Table of maximum zone-centre phonon frequency without LO shift, elastic constant C13 and elastic constant C12 for crystals of space group P4/mmm

The table below lists maximum zone-centre phonon frequency without LO shift, elastic constant C13 and elastic constant C12 for 10 crystals of space group P4/mmm, calculated with SevenNet-0 in SevenNet.

```
crystal     max. phonon at Γ, no LO shift (cm⁻¹)  C13 (GPa)  C12 (GPa)
TiCrN2                                    348.56      194.2      324.9
NbMo3                                     193.15      208.8      226.6
Al2Pt8Te                                  210.48      119.8      144.7
BaSr2Nb3O9                                596.59      100.9      101.7
La2NiSiO6                                 828.13      115.9      100.6
Ba2Hf3PbO9                                736.57       91.8       94.6
Ca2ZnCdO4                                 418.75       77.1       80.5
Sr2NbSnO6                                 617.03       76.5       65.1
MoTeO6                                    805.26       16.6       25.8
SrCa6Sn                                   161.66       16.4       16.4
```

Elastic constant C13 and elastic constant C12 tend to rise together: where elastic constant C13 is higher, elastic constant C12 is usually higher. NbMo3 and TiCrN2 run against this tendency. NbMo3 has the higher elastic constant C13, 208.8 GPa against 194.2 GPa, yet its elastic constant C12 is lower: 226.6 GPa against 324.9 GPa. NbMo3 has the highest elastic constant C13, 208.8 GPa, and SrCa6Sn the lowest, 16.4 GPa.